The table lists lattice parameter a, density and formation energy for 7 crystals of space group I4_1/amd that contain nitrogen, calculated with PET-OMat-S in UPET 0.3.1. The calculations do not produce the mean atomic mass. The formula determines it.

| crystal | a (Å) | density (g/cm³) | mean atomic mass (u) | formation energy (eV/atom) |
|---|---|---|---|---|
| CaHfN2 | 4.670 | 7.86 | 61.6 | −1.5469 |
| ScAlN2 | 4.397 | 4.09 | 25.0 | −1.5039 |
| Ti2N | 4.148 | 4.75 | 36.6 | −1.3483 |
| TiNbN2 | 4.364 | 6.77 | 42.2 | −1.3470 |
| YAlN2 | 4.728 | 4.98 | 36.0 | −1.2689 |
| HfNiN2 | 4.412 | 10.43 | 66.3 | −0.7784 |
| GaAlN2 | 4.167 | 5.70 | 31.2 | −0.6362 |

Of all entries, ScAlN2 shows the lowest density, 4.09 g/cm³, and HfNiN2 the highest density, 10.43 g/cm³. A higher density mostly goes with a higher mean atomic mass. Exceptions exist, among them GaAlN2 and Ti2N. The density of GaAlN2 is higher (5.70 g/cm³ versus 4.75 g/cm³), while its mean atomic mass is lower (31.2 u versus 36.6 u). The volume per atom explains why Ti2N is less dense than GaAlN2 despite its heavier atoms. It reaches 12.778 Å³ for Ti2N and only 9.088 Å³ for GaAlN2. Density is mean atomic mass divided by this volume, so the volume difference decides the result.